Calculated surface energy and work function for films with (110) faces that contain germanium

The data cover 16 films with (110) faces that contain germanium. For each one the table gives the surface energy and work function. We calculated them with PBEsol, using GPAW.

| crystal | crystal structure | film | surface energy (J/m²) | work function (eV) |
|---|---|---|---|---|
| BaGe2(110) | I4_1/amd | 8.3 Å | 0.615 | 3.183 |
| Li2AgGe(110) | Heusler | 6.6 Å | 0.789 | 3.887 |
| ZrSiGe(110) | F222 | 6.6 Å | 2.043 | 3.932 |
| LiPd2Ge(110) | Heusler | 4.2 Å | 0.967 | 4.068 |
| MoSiGe(110) | I4mm | 4.6 Å | 2.102 | 4.314 |
| WMoSi3Ge(110) | P4mm | 6.8 Å | 2.319 | 4.378 |
| GeSnSb2(110) | I-42d | 5.7 Å | 0.258 | 4.381 |
| TiNbSi2Ge2(110) | F222 | 4.2 Å | 1.550 | 4.519 |
| VWSi2Ge2(110) | P4/mmm | 4.6 Å | 1.925 | 4.543 |
| CoGe(110) | CsCl type | 8.2 Å | 0.833 | 4.696 |
| CoNiRuGe6(110) | Imm2 | 6.6 Å | 0.949 | 4.732 |
| MnRh2Ge(110) | Heusler | 8.5 Å | 1.600 | 4.771 |
| RuGe(110) | CsCl type | 6.4 Å | 1.603 | 4.862 |
| NiRu2Si2Ge(110) | P4/mmm | 8.4 Å | 1.309 | 4.870 |
| NiPtSiGe(110) | Pmm2 | 7.1 Å | 0.822 | 5.003 |
| BeCoNiGe(110) | F-43m | 5.8 Å | 1.654 | 5.020 |

The highest surface energy belongs to WMoSi3Ge(110) (2.319 J/m²). The lowest surface energy belongs to GeSnSb2(110) (0.258 J/m²). Knowing the work function of a crystal here does not help predict its surface energy. A similar work function does not mean a similar surface energy. Li2AgGe(110) and ZrSiGe(110) have 3.887 eV and 3.932 eV, but 0.789 J/m² and 2.043 J/m².